A table of density of states near the Fermi level, formation energy and mean nearest-neighbour distance for crystals that contain tellurium

Here we compare 8 crystals that contain tellurium by their density of states near the Fermi level, formation energy and mean nearest-neighbour distance. Every value comes from a PBE+D3(BJ) calculation in VASP 6.6.1.

| crystal | structure | DOS within 0.2 eV of the Fermi level (states/eV per atom) | formation energy (eV/atom) | mean nearest-neighbour distance (Å) |
|---|---|---|---|---|
| TiMoTeSe3 | P3m1 | 0.313 | -0.7255 | 2.575 |
| GaSbTe2Se | C2/m | 0.345 | -0.1878 | 2.831 |
| Sb2Te3 | C2/c | 0.374 | -0.0213 | 2.967 |
| TiPt2Te5Se | P3m1 | 0.417 | -0.5195 | 2.679 |
| Re3TeSe4S | Cm | 0.419 | -0.1628 | 2.473 |
| NbSnTe2Se2 | P3m1 | 0.756 | -0.3186 | 2.770 |
| ReTeSe | R3m | 0.788 | 0.0771 | 2.584 |
| TaNbTe2Se2 | P-6m2 | 1.057 | -0.5661 | 2.696 |

Sb2Te3 has the largest mean nearest-neighbour distance in the table, 2.967 Å, while Re3TeSe4S has the smallest, 2.473 Å. Knowing the formation energy of a crystal here tells us little about its mean nearest-neighbour distance.